Below are 18 point defects in crystals that contain gallium with their distance to the site's neighbours and maximum gap near the Fermi level. Each value was calculated in VASP with PBEsol.

| crystal | crystal structure | defect | mean distance to neighbours (Å) | max. gap near the Fermi level (eV) |
|---|---|---|---|---|
| AlGaAsP | P3m1 | Si-doped, cell of 36 atoms | 2.3998 | 0.835 |
| Ga2AsP | P-4m2 | 6.25% Si, +1% biaxial strain in the (001) plane | 2.3493 | 0.887 |
| GaP | I-4m2 | 25% Zn, +1.5% biaxial strain in the (001) plane | 2.3472 | 1.184 |
| GaInO3 | R-3 | 12.5% Si | 1.8399 | 1.558 |
| AlGa2Sb2As | Imm2 | Si-doped, cell of 30 atoms | 2.5467 | 0.285 |
| Al3Ga2AsP4 | R3m | Pb-doped, cell of 30 atoms | 2.6715 | 0.496 |
| GaAlN2 | P3m1 | 12.5% Pb | 2.2125 | 1.529 |
| Al2GaInP4 | R3m | Se-doped, cell of 32 atoms | 2.5364 | 0.794 |
| Ga2InP3 | Cm | 25% Zn | 2.3518 | 0.984 |
| AlGaO3 | C2/m | 25% Si | 1.6664 | 3.064 |
| Al2Ga3InN6 | P3m1 | Cd-doped, cell of 36 atoms | 2.2167 | 1.366 |
| Ga3As2P | Pmm2 | S-doped, cell of 24 atoms | 2.4623 | 0.500 |
| Al2GaSb3 | P3m1 | Hg-doped, cell of 36 atoms | 2.7578 | 0.212 |
| Al2GaIn2P5 | R3m | Sb-doped, cell of 30 atoms | 2.6069 | 1.168 |
| ZnGa2O4 | spinel | Sb-doped, cell of 28 atoms | 2.1534 | 1.154 |
| Ga4As3P | Pm | 8.33% Ge | 2.4097 | 0.547 |
| GaAlAs2 | R3m | Hg-doped, cell of 28 atoms | 2.5925 | 0.725 |
| AlGa5Sb6 | C222 | 16.7% Si | 2.4257 | 0.392 |

The maximum gap near the Fermi level is largest for AlGaO3 with 25% Si and smallest for Hg-doped Al2GaSb3. The values are 3.064 eV and 0.212 eV. The table shows a trend. Where the maximum gap near the Fermi level is larger, the distance to the site's neighbours is mostly smaller. The trend does not hold for Sb-doped Al2GaIn2P5 and Ga4As3P with 8.33% Ge. Maximum gap near the Fermi level: 1.168 eV for Sb-doped Al2GaIn2P5, 0.547 eV for Ga4As3P with 8.33% Ge. Distance to the site's neighbours: 2.6069 Å for Sb-doped Al2GaIn2P5, 2.4097 Å for Ga4As3P with 8.33% Ge. So Sb-doped Al2GaIn2P5 has the larger maximum gap near the Fermi level, but its distance to the site's neighbours is larger. Likewise, Hg-doped GaAlAs2 has a larger maximum gap near the Fermi level than AlGa5Sb6 with 16.7% Si, 0.725 eV against 0.392 eV, but a larger distance to the site's neighbours, 2.5925 Å against 2.4257 Å. 3 crystals in the table contain oxygen. Their mean maximum gap near the Fermi level is 1.925 eV, against 0.794 eV for the rest.